Calculated minimum optical phonon frequency, shear modulus and mean nearest-neighbour distance for crystals of space group C2/m that contain tungsten

What follows is a table of minimum optical phonon frequency, shear modulus and mean nearest-neighbour distance for 8 crystals of space group C2/m that contain tungsten, computed with PET-MAD-S 1.6 in UPET 0.3.1.

\begin{tabular}{lrrr}
\hline
crystal & min. optical phonon at Γ (cm⁻¹) & shear modulus (GPa) & mean nearest-neighbour distance (Å) \\
\hline
TiWSi4 & 204.64 & 133 & 2.61 \\
ZrWSi4 & 175.92 & 97 & 2.63 \\
TiAl6W & 151.61 & 97 & 2.68 \\
HfWSi4 & 143.48 & 108 & 2.63 \\
HfW3N4 & 110.22 & 191 & 2.18 \\
Nb2W3 & 108.13 & 82 & 2.77 \\
Ti2WSnS8 & 56.06 & 29 & 2.43 \\
Zr4W3N7 & -171.69 & 55 & 2.16 \\
\hline
\end{tabular}

There is a tendency for a higher shear modulus to go with a higher minimum optical phonon frequency. It is a tendency, not a strict rule. The tendency does not hold for HfW3N4 and ZrWSi4. Although HfW3N4 has a higher shear modulus (191 GPa against 97 GPa), its minimum optical phonon frequency (110.22 cm⁻¹) is lower than that of ZrWSi4 (175.92 cm⁻¹).

When you read the phonon frequencies below, look out for negative values. They stand for imaginary frequencies, and they tell us that the structure is not stable as it is.